Distance to the site's neighbours, substitution energy and change in volume per atom calculated for phosphorus-doped crystals

The 6 phosphorus-doped crystals in the table below were treated with r2SCAN in VASP, and their calculated distance to the site's neighbours, substitution energy and change in volume per atom are listed.

```
crystal     crystal structure                     defect  mean distance to neighbours (Å)  substitution energy (eV)  change in volume (%)
TiN                 rock salt  P-doped, cell of 32 atoms                             2.29                      4.33                   3.9
Si5GeSnC5                  R3  P-doped, cell of 24 atoms                             1.78                      1.25                   0.1
Re3MoTe4S4                R3m  P-doped, cell of 24 atoms                             2.37                      0.83                   0.1
SiGe                     R-3m  P-doped, cell of 32 atoms                             2.41                      0.52                  -0.8
Si4GeSn                    Cm  P-doped, cell of 36 atoms                             2.42                      0.19                  -0.2
Rb2Te            antifluorite  P-doped, cell of 24 atoms                             3.60                      3.44                  -1.6
```

Crystals with a larger change in volume per atom generally have a smaller distance to the site's neighbours. P-doped TiN and P-doped Si5GeSnC5 depart from this pattern: with 3.9 % against 0.1 %, P-doped TiN has the larger change in volume per atom, yet its distance to the site's neighbours of 2.29 Å is larger than the 1.78 Å found for P-doped Si5GeSnC5. In each case the defect carries no charge, and the energy is referenced to exchange of atoms with the pure elements.